### Listing of volume per atom, effective electron mass and density for crystals that contain magnesium

Below are 16 crystals that contain magnesium with their volume per atom, effective electron mass and density, each calculated in VASP using LDA.

```
crystal                    volume per atom (Å³)  electron mass (mₑ)  density (g/cm³)
Mg3ZnC4N8 (R-3m)                           10.4                0.64            2.990
LaLuMgO4 (I4mm)                            12.0                0.53            7.923
RbMgF3 (cubic perovskite)                  12.6                0.46            4.394
MgSiO3 (C2/m)                               9.7                0.44            3.431
MgSiP2 (I-42d)                             20.4                0.34            2.330
Mg8S3O5 (C2)                               15.5                0.32            2.486
Mg2ZrSnS2O4 (I4/m)                         14.8                0.28            4.349
Mg2HfTiO6 (Fm-3m)                          11.8                0.28            5.231
MgZn2O3 (Cmc2_1)                           11.5                0.25            4.907
Mg3TeS2 (P3m1)                             25.1                0.23            2.919
Mg6Te3SeS2 (Cm)                            27.3                0.20            3.404
Mg6TeSe5 (R3)                              26.5                0.18            3.493
Mg3Cd4HgS8 (Pm)                            23.3                0.16            4.358
Mg5Zn3Te2Se6 (P1)                          25.5                0.15            4.261
MgZnCd4Se3S3 (Pm)                          24.3                0.11            4.968
Mg2CdHg2Se5 (I-4m2)                        26.9                0.05            5.915
```

The density is highest for LaLuMgO4, at 7.923 g/cm³, and lowest for MgSiP2, at 2.330 g/cm³. The table shows no consistent connection between effective electron mass and density.